Calculated lattice thermal conductivity at 300 K and density across crystals of space group P-43m that contain sulfur

We compute the lattice thermal conductivity at 300 K and density of 6 crystals of space group P-43m that contain sulfur with PET-MAD-S 1.6, using UPET, and collect the results in the table.

```
crystal  lattice thermal conductivity at 300 K (W/(m K))  density (g/cm³)
MgZn3S4                                               20            3.563
Mg3ZnS4                                               21            2.529
Zn4Se3S                                               19            5.021
Zn4SeS3                                               21            4.452
Zn4TeS3                                               15            4.644
Zn4Te3S                                               13            5.384
```

Where the lattice thermal conductivity at 300 K is higher, the density is usually lower. Zn4Se3S and Zn4TeS3 run against this tendency: Zn4Se3S has the higher lattice thermal conductivity at 300 K of the two (19 W/(m K) against 15 W/(m K)), yet its density, 5.021 g/cm³, is higher than that of Zn4TeS3, 4.644 g/cm³. Of all entries, Zn4Te3S has the highest density, at 5.384 g/cm³, and Mg3ZnS4 has the lowest, at 2.529 g/cm³.